This brief covers 6 crystals of space group Cmcm. For each, it gives minimum optical phonon frequency, effective hole mass and volume per atom. The values come from PBE calculations run in VASP 6.6.1.

```json
[
  {"crystal": "K2LiSb", "min. optical phonon at Γ (cm⁻¹)": 57.20, "hole mass (mₑ)": 1.5, "volume per atom (Å³)": 36.282},
  {"crystal": "K2AgSb", "min. optical phonon at Γ (cm⁻¹)": 52.30, "hole mass (mₑ)": 1.3, "volume per atom (Å³)": 35.317},
  {"crystal": "K2CuAs", "min. optical phonon at Γ (cm⁻¹)": 62.25, "hole mass (mₑ)": 1.7, "volume per atom (Å³)": 28.820},
  {"crystal": "BiAsO4", "min. optical phonon at Γ (cm⁻¹)": -101.87, "hole mass (mₑ)": 0.6, "volume per atom (Å³)": 16.283},
  {"crystal": "Na2WO4", "min. optical phonon at Γ (cm⁻¹)": 33.09, "hole mass (mₑ)": 4.0, "volume per atom (Å³)": 15.894},
  {"crystal": "NbAsO4", "min. optical phonon at Γ (cm⁻¹)": -189.82, "hole mass (mₑ)": 0.5, "volume per atom (Å³)": 13.771}
]
```

For effective hole mass, Na2WO4 leads with 4.0 mₑ. NbAsO4 comes last with 0.5 mₑ. The minimum optical phonon frequency and the effective hole mass tend to rise together. Crystals with a higher minimum optical phonon frequency mostly have a larger effective hole mass. K2LiSb and Na2WO4 form an exception. K2LiSb has a higher minimum optical phonon frequency (57.20 cm⁻¹ against 33.09 cm⁻¹). Its effective hole mass is smaller all the same (1.5 mₑ against 4.0 mₑ). Mean effective hole mass: 0.9 mₑ for the 3 crystals that contain arsenic, 2.3 mₑ for all others. Calculated volumes with PBE are usually slightly large. So the densities are slightly low. Negative entries in the table mark imaginary phonon frequencies. Such a frequency shows that the structure is not stable in this form.